# Maximum shift of a host atom and gap between filled and empty levels for a set of selenium vacancies

Calculations with PBEsol, performed in VASP 6.6.1, yield the maximum shift of a host atom and gap between filled and empty levels of the 15 selenium vacancies listed below.

| crystal | crystal structure | defect | max. shift of a host atom (Å) | gap between filled and empty levels (eV) |
|---|---|---|---|---|
| ZnCd2SeS2 | I-4m2 | Se vacancy, cell of 29 atoms | 0.52 | 1.1 |
| BaCu2Se2 | I4/mmm | Se vacancy, cell of 24 atoms | 0.31 | 0.5 |
| ZnHg4Se5 | R3m | Se vacancy (site 3 of 5), cell of 29 atoms | 1.93 | 0.0 |
| Zn2Cd2Se3S | Pm | Se vacancy (site 3 of 3), cell of 31 atoms | 0.96 | 1.3 |
| Sn4Se3S5 | Cm | Se vacancy (site 2 of 2), cell of 23 atoms | 0.53 | 0.0 |
| Pt4TeSe4S3 | P3m1 | Se vacancy (site 2 of 2), cell of 35 atoms | 0.09 | 0.0 |
| Sb2Se3 | – | Se vacancy (3-fold site), sheet, cell of 34 atoms | 0.12 | 0.4 |
| ZnSe2 | Pa-3 | Se vacancy, cell of 23 atoms | 0.26 | 0.7 |
| Zn6TeSe4S | P3m1 | Se vacancy (site 3 of 4), cell of 35 atoms | 0.71 | 0.4 |
| Cu3PSe4 | Pmn2_1 | Se vacancy (site 3 of 3), cell of 31 atoms | 0.76 | 0.1 |
| Pb4TeSe3 | R-3m | Se vacancy (site 2 of 2), cell of 31 atoms | 0.14 | 0.0 |
| BiSb3Se6 | – | Se vacancy (site 1 of 6), sheet, cell of 19 atoms | 0.15 | 0.3 |
| Se | P3_121 | Se vacancy, −1% biaxial strain in the (0001) plane, cell of 26 atoms | 0.25 | 0.0 |
| MnSe | NiAs type | Se vacancy, cell of 35 atoms | 1.32 | 0.0 |
| ZrSeO | P4/nmm | Se vacancy, cell of 23 atoms | 0.10 | 0.0 |

The largest maximum shift of a host atom in the table belongs to the Se vacancy in ZnHg4Se5, with 1.93 Å, and the smallest to the Se vacancy in Pt4TeSe4S3, with 0.09 Å. The maximum shift of a host atom gives no reliable indication of the gap between filled and empty levels in this set. The mean maximum shift of a host atom is 0.88 Å over the 5 crystals that contain zinc and 0.38 Å over the remaining ones.